Listed in the table are the defect formation energy and maximum atomic spin moment of 17 phosphorus vacancies, computed with r2SCAN using the VASP code.

| crystal | crystal structure | defect | defect formation energy (eV) | max. spin moment of an atom (μB) |
|---|---|---|---|---|
| AlP | Pa-3 | P vacancy, cell of 31 atoms | 2.55 | 0.06 |
| KNiPS4 | P4_2/mnm | P vacancy, cell of 27 atoms | 3.60 | 0.44 |
| CaLiP | P-62m | P vacancy (next to 3 Ca and 6 Li), cell of 26 atoms | 4.67 | 0.04 |
| Sr3P2O8 | R-3m | P vacancy, cell of 51 atoms | 14.06 | 0.24 |
| Al3GaInP5 | R3m | P vacancy (site 2 of 5), cell of 29 atoms | 4.73 | 0.07 |
| Al4AsP3 | Pm | P vacancy (site 1 of 3), cell of 31 atoms | 4.91 | 0.09 |
| Al2AsP | R3m | P vacancy, cell of 27 atoms | 4.88 | 0.06 |
| ZrFe4P2 | P4_2/mnm | P vacancy, cell of 27 atoms | 3.32 | 2.69 |
| FeP2 | Pnnm | P vacancy, cell of 23 atoms | 3.42 | 0.36 |
| Al6GaP7 | Cm | P vacancy (site 6 of 7), cell of 41 atoms | 4.58 | 0.22 |
| Ga2InP3 | P6_3mc | P vacancy (next to 1 Ga and 3 In), cell of 35 atoms | 2.36 | 0.22 |
| InBSbP | R3m | P vacancy, cell of 27 atoms | 1.91 | 0.30 |
| Al2Ga2SbAs2P | Fmm2 | P vacancy, cell of 31 atoms | 3.76 | 0.05 |
| GaAlP2 | Cm | P vacancy (site 3 of 6), cell of 35 atoms | 4.47 | 0.17 |
| Al4GaAsP4 | Cm | P vacancy (site 1 of 4), cell of 29 atoms | 4.84 | 0.06 |
| LaYP2O8 | I-4m2 | P vacancy (site 1 of 2), cell of 35 atoms | 13.22 | 0.38 |
| LiNiP2O7 | C2 | P vacancy, cell of 32 atoms | 11.01 | 1.65 |

There is no obvious tendency connecting defect formation energy and maximum atomic spin moment in this table, so one cannot be used to guess the other. The P vacancy in ZrFe4P2 stands out with the largest maximum atomic spin moment in the table (2.69 μB), while the smallest maximum atomic spin moment belongs to the P vacancy in CaLiP (0.04 μB).

The defect energies in this report are for neutral defects, with atoms exchanged with the pure elements.